### Calculated minimum optical phonon frequency and Poisson's ratio for crystals of space group R3m

The table below lists the minimum optical phonon frequency and Poisson's ratio of 16 crystals of space group R3m, all calculated with PET-OMAD-S in UPET 0.3.1.

| crystal | min. optical phonon at Γ (cm⁻¹) | Poisson's ratio |
|---|---|---|
| Si4GePbN8 | 133.7 | 0.2384 |
| BaSiGe | 85.5 | 0.2328 |
| TaVWC2 | 79.3 | 0.2994 |
| Sc3GaIn3N7 | 65.8 | 0.2545 |
| Zn3CdSe3S | 56.3 | 0.3248 |
| TiCdAs2 | 55.9 | 0.3405 |
| MgZnSe2 | 49.4 | 0.3384 |
| Al3In2As2P3 | 36.4 | 0.2928 |
| CdSnBiP | 36.2 | 0.3592 |
| Ga3Sb2P5 | 32.9 | 0.2690 |
| MgTe | 32.1 | 0.3695 |
| SnPb4TeSe4 | 31.6 | 0.2898 |
| ScAlSb2 | 29.7 | 0.4239 |
| CdHgTeS | 19.8 | 0.3733 |
| Zn3Cd3HgSe7 | 18.9 | 0.3407 |
| Cd2Hg3Se2S3 | 16.5 | 0.3827 |

The minimum optical phonon frequency ranges from 16.5 cm⁻¹ for Cd2Hg3Se2S3 up to 133.7 cm⁻¹ for Si4GePbN8. Most of the time, the crystals whose minimum optical phonon frequency is higher are the ones whose Poisson's ratio is lower.

TiCdAs2 and SnPb4TeSe4 depart from this pattern. The minimum optical phonon frequency is higher for TiCdAs2 (55.9 cm⁻¹) than for SnPb4TeSe4 (31.6 cm⁻¹), yet the Poisson's ratio of TiCdAs2, at 0.3405, is higher than the 0.2898 found for SnPb4TeSe4. The minimum optical phonon frequency is almost the same for MgTe (32.1 cm⁻¹) and SnPb4TeSe4 (31.6 cm⁻¹), while the Poisson's ratio differs clearly: 0.3695 against 0.2898. We split the table into the 3 crystals that contain mercury and the others. The mean minimum optical phonon frequency is 18.4 cm⁻¹ for the first group and 55.8 cm⁻¹ for the second.